## Lanthanum-doped crystals: computed distance to the site's neighbours and change in volume per atom

The following table holds the distance to the site's neighbours and change in volume per atom of 14 lanthanum-doped crystals. All values come from calculations with r2SCAN in VASP.

```
crystal   crystal structure                      defect  mean distance to neighbours (Å)  change in volume (%)
BaFe2As2             I4/mmm  La-doped, cell of 25 atoms                             3.65                −2.340
BaCu2S2              I4/mmm  La-doped, cell of 25 atoms                             3.18                −2.253
SrC2                 I4/mmm  La-doped, cell of 24 atoms                             2.85                −2.203
KAu4Sn2              I4/mcm  La-doped, cell of 28 atoms                             3.28                −1.759
BaAu5                P6/mmm  La-doped, cell of 36 atoms                             3.53                −0.936
SrPd2Ge2             I4/mmm  La-doped, cell of 25 atoms                             3.41                −0.495
In                      bcc  La-doped, cell of 32 atoms                             3.42                −0.414
ThB6                  Pm-3m  La-doped, cell of 28 atoms                             3.03                 0.688
YAl2            cubic Laves  La-doped, cell of 24 atoms                             3.33                 1.396
YRu2Si2              I4/mmm  La-doped, cell of 25 atoms                             3.25                 1.445
Sc2Si2O7              Fd-3m  La-doped, cell of 44 atoms                             2.27                 3.282
ZrHfO4                 Cmmm  La-doped, cell of 24 atoms                             2.34                 4.408
TiPtGe         half-Heusler  La-doped, cell of 24 atoms                             2.78                 4.830
MgZn3O4                P3m1  La-doped, cell of 32 atoms                             2.24                 5.227
```

The table shows a tendency for the change in volume per atom to decrease as the distance to the site's neighbours increases. A comparison of La-doped In and La-doped BaCu2S2 runs against this tendency. La-doped In has the larger distance to the site's neighbours of the two (3.42 Å against 3.18 Å), while its change in volume per atom (−0.414 %) is larger than that of La-doped BaCu2S2 (−2.253 %). For the 3 crystals that contain oxygen, the mean distance to the site's neighbours is 2.28 Å, compared with 3.25 Å for the rest.